Crystals with the Heusler structure that contain tungsten, lattice parameter a, product of resistivity and mean free path and electron mean free path at 300 K

This entry collects lattice parameter a, product of resistivity and mean free path and electron mean free path at 300 K of 8 crystals with the Heusler structure that contain tungsten. We calculated everything with PBEsol, using the unnamed code.

| crystal | a (Å) | resistivity × mean free path (×10⁻¹⁶ Ω m²) | electron mean free path at 300 K (nm) |
|---|---|---|---|
| Ta2RuW | 6.34 | 20.1 | 30.83 |
| TaWMo2 | 6.33 | 7.3 | 17.75 |
| TaNbW2 | 6.41 | 6.7 | 15.79 |
| PtWGe2 | 6.20 | 15.2 | 12.39 |
| TaNb2W | 6.47 | 4.8 | 5.95 |
| TiTaW2 | 6.36 | 4.7 | 4.95 |
| Ta2IrW | 6.37 | 9.2 | 3.74 |
| TiTa2W | 6.44 | 4.3 | 2.60 |

On the whole, crystals with a larger lattice parameter a have a smaller product of resistivity and mean free path, though not every pair follows this. Not every pair follows it. For TaNbW2 the lattice parameter a is 6.41 Å and for TiTaW2 it is 6.36 Å, but the product of resistivity and mean free path of TaNbW2 (6.7 ×10⁻¹⁶ Ω m²) is larger than that of TiTaW2 (4.7 ×10⁻¹⁶ Ω m²).

Ta2RuW and TaWMo2 sit side by side in lattice parameter a, at 6.34 Å and 6.33 Å, but come apart in product of resistivity and mean free path, at 20.1 ×10⁻¹⁶ Ω m² and 7.3 ×10⁻¹⁶ Ω m². Of all crystals in the table, TaNb2W has the largest lattice parameter a (6.47 Å) and PtWGe2 the smallest lattice parameter a (6.20 Å).